The following table reports calculated effective hole mass, effective electron mass and band gap for 6 sheets that contain iodine, obtained with PBE+D3(BJ) in VASP.

```
crystal            form  hole mass (mₑ)  electron mass (mₑ)  band gap (eV)
Zn2PI          3 layers            0.18                 0.2            1.0
ZrPI           2 layers            0.37                 0.6            0.5
Ga2Te2ICl      3 layers            0.45                 0.3            1.5
CuI            2 layers            0.50                 0.3            1.9
MgI2       single layer            0.58                 0.4            3.6
PbIBr      single layer            1.44                 0.3            2.8
```

A larger effective hole mass is, for most of the crystals, accompanied by a larger band gap. This trend is not without exceptions. ZrPI has a larger effective hole mass than Zn2PI (0.37 mₑ against 0.18 mₑ), yet its band gap is smaller (0.5 eV against 1.0 eV). With a band gap of 3.6 eV, MgI2 stands at the upper end of the range, while ZrPI, at 0.5 eV, marks the lower end.